# Calculated lattice parameter c and lattice parameter b of crystals of space group Ima2 that contain fluorine

We consider here 7 crystals of space group Ima2 that contain fluorine, whose lattice parameter c and lattice parameter b were computed with PBE+U in VASP and are listed in the table that follows.

| crystal | c (Å) | b (Å) |
|---|---|---|
| Na2CaCrF7 | 7.884 | 7.649 |
| Na2MnTlF7 | 7.823 | 7.835 |
| MgCrTl2F7 | 7.700 | 8.453 |
| Na2LiCrF7 | 7.507 | 7.464 |
| ZnFeAg2F7 | 7.448 | 7.886 |
| Li2Ni2F7 | 7.421 | 6.768 |
| Na2VFeF7 | 7.377 | 7.691 |

No evident connection between the lattice parameter b and the lattice parameter c emerges from these values. A mean lattice parameter c of 7.697 Å is found for the 3 crystals that contain chromium, and one of 7.517 Å for the remaining crystals.